## Results: work function and density of states near the Fermi level of films that contain silicon

For 17 films that contain silicon, we calculated the work function and density of states near the Fermi level with PBE in VASP, and the results are collected below.

| crystal | crystal structure | film | work function (eV) | DOS within 0.2 eV of the Fermi level (states/eV per atom) |
|---|---|---|---|---|
| ScTaGa2Si2(100) | C2 | 4.5 Å | 4.174 | 0.77 |
| NiSi(100) | Pnma | 5.1 Å | 4.876 | 0.73 |
| Mn2SiGe(100) | P2_1 | 13.9 Å | 4.299 | 0.67 |
| TaAlSiC(11-20) | R3m | 9.2 Å | 4.080 | 0.33 |
| ScZrHf2Si4(100) | – | 11 Å, Sc at the surface | 3.556 | 0.45 |
| RhSi(001) | P2_1/c | 10.2 Å | 4.616 | 0.33 |
| Zr3Ru2WSi3(010) | Amm2 | 5.9 Å | 3.911 | 0.95 |
| AlPd4Si3(100) | – | 11 Å, Al at the surface | 4.230 | 0.47 |
| VW2Si4Ge2(010) | Fmmm | 4.0 Å | 4.473 | 1.18 |
| Ta2VSi6(001) | C222 | 19.6 Å | 4.048 | 0.63 |
| SrAl2Si2(11-20) | P-3m1 | 6.3 Å | 3.768 | 0.24 |
| Ta3Si5Ge(001) | – | 13 Å, Si at the surface | 4.251 | 0.63 |
| Ni3W2Si(10-10) | P6_3/mmc | 4.1 Å | 4.483 | 1.30 |
| W2SiGe3(010) | Amm2 | 9.4 Å | 4.414 | 0.58 |
| HfPtSi2(010) | Pmc2_1 | 6.8 Å | 3.428 | 0.69 |
| CoNi2Si6(10-10) | P-3m1 | 9.9 Å | 4.777 | 0.33 |
| WMoSi2Ge2(010) | Amm2 | 9.3 Å | 4.323 | 0.51 |

Knowing the work function of a crystal in this table tells one little about its density of states near the Fermi level. In this set, SrAl2Si2(11-20) has the lowest density of states near the Fermi level, at 0.24 states/eV per atom, and Ni3W2Si(10-10) the highest density of states near the Fermi level, at 1.30 states/eV per atom. The 5 crystals that contain tungsten have a mean density of states near the Fermi level of 0.90 states/eV per atom, compared with 0.52 states/eV per atom for the rest.